### A table of electron affinity, minimum direct gap, surface energy and mean nearest-neighbour distance for films that contain calcium

This table covers 6 films that contain calcium. For each, it gives the electron affinity, minimum direct gap, surface energy and mean nearest-neighbour distance, calculated with LDA in CP2K.

```
crystal        crystal structure    film  electron affinity (eV)  minimum direct gap (eV)  surface energy (J/m²)  mean nearest-neighbour distance (Å)
CaCl2(111)              fluorite   7.6 Å                    2.50                      5.1                    0.3                                2.832
Ca2IN(11-20)                R-3m   5.6 Å                    2.81                      0.7                    0.9                                2.501
CaSnO3(10-11)                R-3  13.6 Å                    3.02                      2.3                    1.6                                2.051
Ca2ZnN2(100)              I4/mmm   3.6 Å                    1.39                      0.6                    1.1                                1.959
CaMoO4(001)               I4_1/a   8.5 Å                    4.44                      3.2                    0.7                                1.871
CaSO4(100)                  Cmcm  10.5 Å                    2.05                      5.8                    0.4                                1.621
```

The minimum direct gap ranges from 0.6 eV for Ca2ZnN2(100) to 5.8 eV for CaSO4(100). In most cases, a higher surface energy goes with a smaller minimum direct gap. An exception is CaSnO3(10-11). Its surface energy of 1.6 J/m² is higher than the 0.9 J/m² of Ca2IN(11-20). Its minimum direct gap of 2.3 eV is larger than the 0.7 eV of Ca2IN(11-20).